## Tabulated density, band gap, lattice parameter c and mean nearest-neighbour distance for crystals of space group Pmmm that contain oxygen

Here we turn to 6 crystals of space group Pmmm that contain oxygen. Their density, band gap, lattice parameter c and mean nearest-neighbour distance, as listed in the table, come from calculations with LAK performed in VASP 6.6.1.

```
crystal,density (g/cm³),band gap (eV),c (Å),mean nearest-neighbour distance (Å)
HfTi2SiO8,5.6,1.77,6.54,1.9151
HfTiO4,6.9,2.30,6.72,2.0138
Zr3GeO8,5.3,2.00,6.85,2.0375
ZrHf2TiO8,7.0,2.58,6.82,2.0482
Mg3ZnO4,4.4,3.93,5.99,2.1026
BaSrZrHfO6,6.7,4.05,5.93,2.2583
```

Broadly speaking, band gap and mean nearest-neighbour distance move together: the crystals whose band gap is larger mostly show a larger mean nearest-neighbour distance. The tendency is not without exceptions. Thus HfTiO4 has a larger band gap than Zr3GeO8 (2.30 eV against 2.00 eV), yet its mean nearest-neighbour distance is smaller: 2.0138 Å compared with 2.0375 Å. Within this set, BaSrZrHfO6 shows the largest mean nearest-neighbour distance and HfTi2SiO8 the smallest.

Not all of these crystals need exist outside of calculation. Results of this kind leave open whether they can be made.